Crystals of space group P-3m1, calculated bulk modulus, density and Poisson's ratio

The 10 crystals of space group P-3m1 in the table come with their bulk modulus, density and Poisson's ratio. These are PET-MAD-S 1.6 results from UPET 0.3.1.

```
crystal	bulk modulus (GPa)	density (g/cm³)	Poisson's ratio
Li5AgCl6	36.1	2.8	0.269
Sc2AlRu3	154.2	7.6	0.317
Lu2InN3	175.4	10.9	0.239
BaCd2P2	53.7	5.5	0.256
Zr6CN5	212.2	7.1	0.229
Cu3AuSn4	83.4	9.1	0.347
Ti6CN5	252.1	5.3	0.238
YIn2N3	167.2	7.6	0.260
La3CdHg2	50.5	8.6	0.407
Sc2VN3	244.1	5.0	0.219
```

The highest bulk modulus in the table belongs to Ti6CN5, at 252.1 GPa. The lowest belongs to Li5AgCl6, at 36.1 GPa. On the whole, the bulk modulus is lower in crystals whose Poisson's ratio is higher. The tendency does not hold for Sc2AlRu3 compared with BaCd2P2. Sc2AlRu3 has the higher Poisson's ratio, 0.317 against 0.256. Its bulk modulus of 154.2 GPa is still higher than the 53.7 GPa of BaCd2P2.